**Table of density of states at the Fermi level, net spin moment per atom and formation energy for crystals that contain vanadium**

Calculated values only: density of states at the Fermi level, net spin moment per atom and formation energy of 9 crystals that contain vanadium, obtained with VASP at the PBEsol level.

| crystal | structure | DOS at the Fermi level (states/eV per atom) | net moment per atom (μB) | formation energy (eV/atom) |
|---|---|---|---|---|
| VO2 | P4_2/mnm | 0.479 | 0.3 | −2.47 |
| Ba2VSbO6 | Pm | 0.194 | 0.1 | −2.31 |
| ErVC2 | R-3m | 1.758 | 0.7 | −0.26 |
| LiVSe2 | R-3m | 1.469 | 0.5 | −0.88 |
| HfVCoSi2 | I-4m2 | 0.622 | 0.3 | −0.56 |
| VAgSe2 | R-3m | 1.057 | 0.5 | −0.33 |
| VPb2SbO6 | P4/mmm | 0.250 | 0.2 | −1.59 |
| V2Pd3PtGe2 | Pm | 0.757 | 0.3 | −0.32 |
| VPb2BiO6 | P4/mmm | 0.173 | 0.1 | −1.41 |

The density of states at the Fermi level ranges from 0.173 states/eV per atom for VPb2BiO6 to 1.758 states/eV per atom for ErVC2. In general, net spin moment per atom and density of states at the Fermi level go up together here, with a few departures. Splitting the table, the 4 crystals that contain oxygen give a mean density of states at the Fermi level of 0.274 states/eV per atom, and the remaining ones 1.133 states/eV per atom.